### Table of Young's modulus, mean nearest-neighbour distance, density and longitudinal speed of sound for crystals that contain magnesium

Calculations with SevenNet-l3i5, performed in SevenNet 0.13.0, provide the Young's modulus, mean nearest-neighbour distance, density and longitudinal speed of sound of the 20 crystals that contain magnesium shown below.

```
crystal                    Young's modulus (GPa)  mean nearest-neighbour distance (Å)  density (g/cm³)  longitudinal speed of sound (km/s)
Mg5ZnAl2 (Amm2)                             24.5                               2.9673            2.517                               4.741
LiMg2Au (R-3m)                              29.8                               2.7479            5.609                               3.188
MgHg2Te3 (I-4m2)                            31.8                               2.8555            6.157                               2.844
Mg2Cd3Te4Se (Cm)                            33.2                               2.7643            4.745                               3.293
MgSnAs2 (P3m1)                              38.7                               2.6155            4.271                               3.850
Mg4GeSn (P4/mmm)                            41.9                               2.8302            3.298                               4.488
Mg2Si (antifluorite)                        65.4                               2.7542            1.980                               6.771
MgZnAl4Se8 (F-43m)                          71.1                               2.5392            4.414                               4.833
Mg4ScNbO8 (I-4)                             78.1                               1.9209            3.101                               6.282
MgScCu2 (Heusler)                           85.1                               2.7531            5.074                               5.233
MgZnO2 (Cm)                                111.9                               1.9926            4.097                               6.535
MgPtO2 (R-3m)                              127.9                               1.9496            8.852                               4.752
MgCd3O4 (Pm-3m)                            132.8                               2.3462            6.839                               5.362
Mg2Bi3SbO12 (Cmm2)                         151.1                               2.0703            7.040                               5.317
Ba2MgTeO6 (Fm-3m)                          175.7                               2.1736            6.213                               5.697
Mg4HfSnO8 (P2/m)                           179.0                               2.0545            5.361                               6.472
MgTiO3 (cubic perovskite)                  216.2                               2.0800            3.519                               9.156
Mg3ZnO4 (P4/mmm)                           222.9                               2.1296            4.288                               7.891
MgGeN2 (R-3m)                              225.6                               2.1049            5.296                               7.462
MgAl2O4 (spinel)                           241.9                               1.9412            3.464                               9.435
```

- Values of the longitudinal speed of sound extend from 9.435 km/s in the case of MgAl2O4 to 2.844 km/s in the case of MgHg2Te3.
- A higher Young's modulus tends to go with a higher longitudinal speed of sound, although the relation is not strict.
- Against this tendency, the longitudinal speed of sound of Mg2Bi3SbO12 is lower than that of Mg2Si, 5.317 km/s as opposed to 6.771 km/s, even though Mg2Bi3SbO12 has the higher Young's modulus of the two (151.1 GPa as opposed to 65.4 GPa).
- A further exception is Mg2Cd3Te4Se, whose Young's modulus of 33.2 GPa is higher than the 24.5 GPa of Mg5ZnAl2, yet whose longitudinal speed of sound of 3.293 km/s is lower than that of Mg5ZnAl2 (4.741 km/s).